Calculated Young's modulus, elastic constant C33 and longitudinal speed of sound for crystals that contain palladium

The values in this table are Young's modulus, elastic constant C33 and longitudinal speed of sound for 11 crystals that contain palladium, calculated in LAMMPS at the EAM level. Keep in mind that the average atomic mass is simply worked out from the formula and involves no calculation of the crystal.

```
crystal	structure	mean atomic mass (u)	Young's modulus (GPa)	C33 (GPa)	longitudinal speed of sound (km/s)
Fe3Co2Pd	P-3m1	65.3	168.31	336.9	5.4
Co2Ni2Pd	R-3m	68.3	170.25	301.8	5.2
Co3Pd	R-3m	70.8	160.41	297.8	5.2
FeNi4Pd	P-3m1	66.2	155.75	273.7	5.0
FePd	P4/mmm	81.1	150.58	202.2	5.0
Co2PdPt	P4/mmm	104.8	179.82	242.4	4.7
FeNi3Pd2	P4mm	74.1	136.34	178.8	4.7
CoNiPd2	P-6m2	82.6	135.97	243.5	4.7
NiPdPt	P3m1	120.1	167.22	310.1	4.5
PdPt3	R-3m	172.9	176.64	366.9	4.3
TiPdPt2	P4mm	136.1	123.88	208.0	4.1
```

Looking at the longitudinal speed of sound, the range runs from 4.1 km/s for TiPdPt2 up to 5.4 km/s for Fe3Co2Pd. In most cases, a crystal whose mean atomic mass is higher has a longitudinal speed of sound that is lower.

An example that does not fit is Co3Pd against FeNi4Pd: 70.8 u against 66.2 u in mean atomic mass, but 5.2 km/s against 5.0 km/s in longitudinal speed of sound, so the longitudinal speed of sound of Co3Pd is higher. Averaged over the 4 entries that contain platinum, the longitudinal speed of sound is 4.4 km/s, compared with 5.0 km/s for the remaining ones.